**Crystals of four elements: calculated effective hole mass and band gap**

For 8 crystals of four elements, the effective hole mass and band gap were calculated in VASP at the r2SCAN+rVV10 level and are listed below. The crystal structures had been relaxed with PBEsol before these calculations. The mean atomic mass is not a calculated result. It follows directly from the formula.

| crystal | mean atomic mass (u) | hole mass (mₑ) | band gap (eV) |
|---|---|---|---|
| CsCSN (Pnma) | 47.75 | 4.1 | 4.61 |
| Mg2SiGeN4 (P2_1) | 25.67 | 1.6 | 4.02 |
| AlIn2Sb2P (Imm2) | 88.52 | 0.1 | 0.47 |
| AuAsP2O7 (C2) | 40.53 | 2.1 | 2.36 |
| ZnGa2GeO6 (I4/m) | 37.34 | 1.0 | 0.54 |
| Ca2Zn2SO3 (Pmm2) | 36.37 | 0.5 | 1.82 |
| Sc2AlGa2N5 (R3m) | 32.64 | 0.7 | 1.14 |
| LuGa2BiO6 (P-3m1) | 61.94 | 1.5 | 2.05 |

Band gap ranges from 0.47 eV for AlIn2Sb2P up to 4.61 eV for CsCSN. Crystals with a larger band gap mostly have a larger effective hole mass as well, though not in every case. Compare Ca2Zn2SO3 with ZnGa2GeO6. The band gap of Ca2Zn2SO3 is larger (1.82 eV against 0.54 eV), yet its effective hole mass (0.5 mₑ) is smaller than that of ZnGa2GeO6 (1.0 mₑ). For the 3 entries that contain nitrogen, the mean band gap comes to 3.26 eV. For the rest it is 1.45 eV.